Calculations with PBE, run in CP2K, provide the minimum direct gap, formation energy and effective electron mass of the 14 crystals that contain cadmium in the table below. The calculations do not produce the mean atomic mass. It follows from the formula.

| crystal | mean atomic mass (u) | minimum direct gap (eV) | formation energy (eV/atom) | electron mass (mₑ) |
|---|---|---|---|---|
| K6CdCl8 (Fm-3m) | 42.04 | 4.1 | -1.8745 | 0.59 |
| Ba3Ta2CdO9 (P-3m1) | 68.69 | 3.6 | -2.8333 | 0.94 |
| BaCdCl2F2 (R-3m) | 59.77 | 3.0 | -2.0720 | 0.45 |
| LiCdAsO4 (I-4) | 36.90 | 3.0 | -1.4046 | 0.46 |
| Sr3CdPtO6 (R-3c) | 60.58 | 2.1 | -1.9683 | 0.39 |
| Cs4CdHgTe2 (R-3m) | 137.48 | 1.8 | -0.7196 | 0.32 |
| CdP2 (Pna2_1) | 58.12 | 1.7 | -0.1444 | 0.54 |
| Zn2Cd2SeS3 (P3m1) | 66.34 | 1.1 | -0.7264 | 0.12 |
| CdS (P6_3mc) | 72.23 | 1.1 | -0.6438 | 0.12 |
| Mg2Zn5CdTe8 (R3m) | 94.30 | 0.9 | -0.5472 | 0.09 |
| CdAs2 (Pna2_1) | 87.42 | 0.8 | -0.0944 | 0.16 |
| CdGeN2 (P2_1/c) | 53.26 | 0.7 | 0.1117 | 0.10 |
| MgCd4TeS4 (I-4m2) | 72.98 | 0.6 | -0.7764 | 0.11 |
| Zn3Cd4Te6Se (R3m) | 106.45 | 0.4 | -0.5788 | 0.05 |

The smallest effective electron mass belongs to Zn3Cd4Te6Se (0.05 mₑ), the largest effective electron mass to Ba3Ta2CdO9 (0.94 mₑ). In most cases, a crystal with a larger minimum direct gap also shows a larger effective electron mass. BaCdCl2F2 runs against this tendency: its minimum direct gap is larger than that of CdP2 (3.0 eV against 1.7 eV), yet its effective electron mass is smaller (0.45 mₑ against 0.54 mₑ). Another exception comes from Mg2Zn5CdTe8 and MgCd4TeS4. The minimum direct gap of Mg2Zn5CdTe8 is larger (0.9 eV versus 0.6 eV), yet Mg2Zn5CdTe8 has a smaller effective electron mass than MgCd4TeS4, with 0.09 mₑ compared with 0.11 mₑ.